Crystals of space group Amm2 that contain oxygen: formation energy and volume per atom

Each of the 11 crystals of space group Amm2 that contain oxygen in the table has its formation energy and volume per atom listed, as calculated with SevenNet-l3i5 in SevenNet.

| crystal | formation energy (eV/atom) | volume per atom (Å³) |
|---|---|---|
| HfTi3S7O | −1.428 | 19.5 |
| ZrGe2SnO6 | −1.687 | 14.4 |
| MgZnGe4O10 | −1.688 | 11.1 |
| ZrSiGe2O8 | −2.138 | 10.3 |
| ZrTiPb2O6 | −2.362 | 14.5 |
| Ti2SO3 | −2.462 | 12.5 |
| Ba3ZrHfSnO9 | −2.944 | 15.0 |
| KLaTi2O6 | −3.058 | 12.3 |
| KLaZr2O6 | −3.144 | 14.8 |
| Ba2CaZr2HfO9 | −3.235 | 14.9 |
| KLaHf2O6 | −3.300 | 14.1 |

The volumes per atom do not follow the formation energies in any recognisable pattern. A mean volume per atom of 15.9 Å³ holds for the 4 crystals that contain hafnium, compared with 12.8 Å³ for the others. Replacing one element by its heavier group neighbours, as in KLaTi2O6 12.3 Å³, KLaZr2O6 14.8 Å³, KLaHf2O6 14.1 Å³, moves the volume per atom in both directions.